In this experiment 15 crystals that contain zinc were calculated with mBEEF in VASP 6.6.1, and their band gap and mean nearest-neighbour distance are set out below. The mean atomic mass is not a calculated result. It follows directly from the chemical formula.

| crystal | structure | band gap (eV) | mean atomic mass (u) | mean nearest-neighbour distance (Å) |
|---|---|---|---|---|
| MgZnS2 | I-42d | 3.69 | 38 | 2.39 |
| ZnS | zinc blende | 2.92 | 49 | 2.35 |
| ZnAlPS | R3m | 2.87 | 39 | 2.32 |
| ZnGeO3 | R3c | 2.25 | 37 | 1.89 |
| CdZnS2 | P-4m2 | 2.24 | 60 | 2.41 |
| ZnSe | zinc blende | 1.93 | 72 | 2.48 |
| ZnGeP2 | I-42d | 1.76 | 50 | 2.34 |
| ZnSiAsP | I2_12_12_1 | 1.66 | 50 | 2.31 |
| ZnTe | zinc blende | 1.64 | 96 | 2.67 |
| ZnCdSe2 | R3m | 1.39 | 84 | 2.51 |
| ZnAlSbS | R3m | 0.53 | 62 | 2.42 |
| ZnGeSbP | I2_12_12_1 | 0.40 | 73 | 2.45 |
| ZnGeSb2 | I-42d | 0.00 | 95 | 2.64 |
| Zn2Al3 | P-3m1 | 0.00 | 42 | 2.58 |
| ZnSe | rock salt | 0.00 | 72 | 2.68 |

Replacing one element by the next member down its group lowers the band gap each time (ZnS 2.92 eV, ZnSe (zinc blende) 1.93 eV, ZnTe 1.64 eV). Sorting the table by mean nearest-neighbour distance shows the band gap decreasing for the most part.

The tendency fails for MgZnS2 relative to ZnSiAsP: the mean nearest-neighbour distance is larger for MgZnS2 (2.39 Å, as against 2.31 Å), whereas the band gap is larger (3.69 eV, as against 1.66 eV). A further exception is ZnTe: its mean nearest-neighbour distance of 2.67 Å is larger than the 2.45 Å of ZnGeSbP, yet its band gap of 1.64 eV is larger than the 0.40 eV of ZnGeSbP. With nearly equal mean nearest-neighbour distance, 2.41 Å for CdZnS2 and 2.42 Å for ZnAlSbS, the two crystals differ clearly in band gap: 2.24 eV against 0.53 eV.